### Volume per atom and density of crystals of space group Pmm2 that contain phosphorus

This memo reports volume per atom and density for 20 crystals of space group Pmm2 that contain phosphorus. All values come from GFN1-xTB calculations in tblite 0.8.0.

| crystal | volume per atom (Å³) | density (g/cm³) |
|---|---|---|
| Ga8SbAs6P | 24.4 | 4.93 |
| In6AsP5 | 26.8 | 4.74 |
| Ga4As3P | 23.6 | 4.70 |
| Al2InAuP4 | 22.6 | 4.50 |
| Al4GaInAs4P2 | 22.4 | 4.04 |
| Al3GaAs3P | 22.0 | 3.84 |
| Al3In3AsP5 | 23.7 | 3.82 |
| Al5InAs4P2 | 22.2 | 3.81 |
| Al2GaInAsP3 | 22.7 | 3.71 |
| Al8As7P | 21.6 | 3.70 |
| Al3GaAs2P2 | 21.8 | 3.45 |
| Al4SbAsP2 | 22.2 | 3.43 |
| B4As2PN | 14.4 | 3.42 |
| Al2Ga2AsP3 | 22.0 | 3.40 |
| Al7GaAs4P4 | 21.6 | 3.28 |
| Al2InBP4 | 19.9 | 3.17 |
| Al2AsP | 21.5 | 3.09 |
| Al3GaAsP3 | 21.7 | 3.05 |
| Al3BAsP3 | 19.0 | 2.84 |
| B2PN | 12.4 | 2.23 |

A larger volume per atom usually goes with a higher density in this set. One exception is Al3GaAsP3 compared with B4As2PN. Its volume per atom is larger (21.7 Å³ against 14.4 Å³), while its density is lower (3.05 g/cm³ against 3.42 g/cm³).

The pair of Al2Ga2AsP3 and Al8As7P likewise runs against the trend. Although Al2Ga2AsP3 has a larger volume per atom (22.0 Å³, against 21.6 Å³), its density is lower, at 3.40 g/cm³ compared with 3.70 g/cm³ for Al8As7P. Mean atomic mass divided by volume per atom gives the density. A factor of 1.6605 turns u per Å³ into g/cm³. At 26.8 Å³, the volume per atom of In6AsP5 is the largest in the set. B2PN has the smallest, 12.4 Å³. Crystals that contain boron, 4 in all, average 16.4 Å³ in volume per atom, against 22.7 Å³ for the remainder.